**Single layers: minimum direct gap, electron affinity and ionisation energy**

Below, minimum direct gap, electron affinity and ionisation energy for 7 single layers. All of it was calculated in VASP at the r2SCAN level. Before these calculations, the structures had been relaxed with PBE.

| crystal | minimum direct gap (eV) | electron affinity (eV) | ionisation energy (eV) |
|---|---|---|---|
| Ga3In3Te2Se4 | 1.9 | 4.18 | 5.936 |
| GeSnSb4Te8 | 0.9 | 4.20 | 4.866 |
| LiScCl4 | 3.6 | 4.68 | 8.266 |
| MgZnCl4 | 5.3 | 3.13 | 8.340 |
| Bi2As4Te3Se6 | 0.9 | 4.89 | 5.764 |
| GaBiTe2Se | 1.4 | 4.36 | 5.601 |
| TiBrN | 0.9 | 5.72 | 6.639 |

Crystals with a larger minimum direct gap tend to have a higher ionisation energy as well, though not in every case. Take GaBiTe2Se and TiBrN: the minimum direct gap is larger for GaBiTe2Se (1.4 eV against 0.9 eV), but the ionisation energy is lower (5.601 eV against 6.639 eV). For the 4 crystals that contain tellurium, the mean minimum direct gap comes to 1.3 eV. The others average 3.3 eV.